Films that contain gallium compared by density of states near the Fermi level and work function

Below are rSCAN values of density of states near the Fermi level and work function for 10 films that contain gallium, obtained with GPAW 26.7.0. The underlying crystal structures were obtained by relaxation with PBEsol.

```
crystal	crystal structure	film	DOS within 0.2 eV of the Fermi level (states/eV per atom)	work function (eV)
Ga4Au3Sb2(111)	–	10 Å, Sb at the surface	0.317	4.343
Ga2Cu(001)	P4/mmm	17.3 Å	0.354	4.900
GaSb(100)	–	14 Å, Sb at the surface	0.400	4.427
HfTa2Ga2Si2Ge2(001)	–	13 Å, Ga at the surface	0.401	4.175
BaLi2Ga2(100)	I4/mmm	9.9 Å	0.406	2.839
Ga5Bi2Sb3(100)	–	14 Å, Bi at the surface	0.414	4.277
Ga2Au(111)	–	10 Å, Ga at the surface	0.417	4.441
Al3Ga2(010)	Immm	10.3 Å	0.429	4.372
ScNbGa2(110)	P4/mmm	10.2 Å	0.604	3.814
MnGaCo2(110)	Heusler	8.0 Å	0.755	4.801
```

Among these crystals, Ga2Cu(001) shows the largest work function and BaLi2Ga2(100) the smallest, with 4.900 eV and 2.839 eV. Across the table, the density of states near the Fermi level gives little indication of the work function. For GaSb(100) and BaLi2Ga2(100), the densities of states near the Fermi level are close (0.400 states/eV per atom, 0.406 states/eV per atom), the work functions distinctly apart (4.427 eV, 2.839 eV).